### Point defects in crystals that contain arsenic compared by substitution energy, change in volume per atom and distance to the site's neighbours

For 13 point defects in crystals that contain arsenic we calculated the substitution energy, change in volume per atom and distance to the site's neighbours with SevenNet-0, running SevenNet, and the results are summarised below.

| crystal | crystal structure | defect | substitution energy (eV) | change in volume (%) | mean distance to neighbours (Å) |
|---|---|---|---|---|---|
| TaNb3AsP3 | Cm | Ge-doped, cell of 24 atoms | 1.1 | 0.938 | 2.6066 |
| AlIn2SbAs2 | P3m1 | Si-doped, cell of 24 atoms | 1.1 | 0.007 | 2.5976 |
| Ti2InFe4As | R-3m | Pb-doped, cell of 32 atoms | 1.0 | 0.296 | 2.8145 |
| GaAlAs2 | P4/mmm | Si-doped, cell of 32 atoms | 0.9 | -0.460 | 2.6062 |
| Al4Ga4As5P3 | Pm | Sn-doped, cell of 32 atoms | 0.7 | 1.220 | 2.5905 |
| GaIn5As5P | P3m1 | Ge-doped, cell of 36 atoms | 0.7 | 0.176 | 2.6125 |
| GaAl3As4 | P-3m1 | Cd-doped, cell of 32 atoms | 0.6 | 1.760 | 2.8150 |
| GaInSbAs | R3m | Hg-doped, cell of 28 atoms | 0.6 | -0.132 | 2.7226 |
| Nb4AsP3 | Pmm2 | Si-doped, cell of 32 atoms | 0.3 | -0.273 | 2.6007 |
| Al2AsP | P-4m2 | N-doped, cell of 32 atoms | 0.2 | -3.921 | 1.9952 |
| AlGaAsN | P3m1 | Si-doped, cell of 32 atoms | 0.0 | -0.435 | 2.3211 |
| Ti2NbAs2C | P3m1 | Zr-doped, cell of 24 atoms | -0.2 | 1.537 | 2.6741 |
| Ge3As4 | I-43d | Ce-doped, cell of 28 atoms | -2.0 | 5.605 | 2.8600 |

The distance to the site's neighbours generally follows the change in volume per atom: where one is larger, the other is usually larger. Compare Sn-doped Al4Ga4As5P3 and Hg-doped GaInSbAs: 1.220 % against -0.132 % for the change in volume per atom, but 2.5905 Å against 2.7226 Å for the distance to the site's neighbours, so the distance to the site's neighbours of Sn-doped Al4Ga4As5P3 is smaller despite its larger change in volume per atom. Ce-doped Ge3As4 has the largest change in volume per atom in the table (5.605 %), and N-doped Al2AsP the smallest change in volume per atom (-3.921 %). Defect energies refer to neutral defects, with atoms exchanged with the pure elements.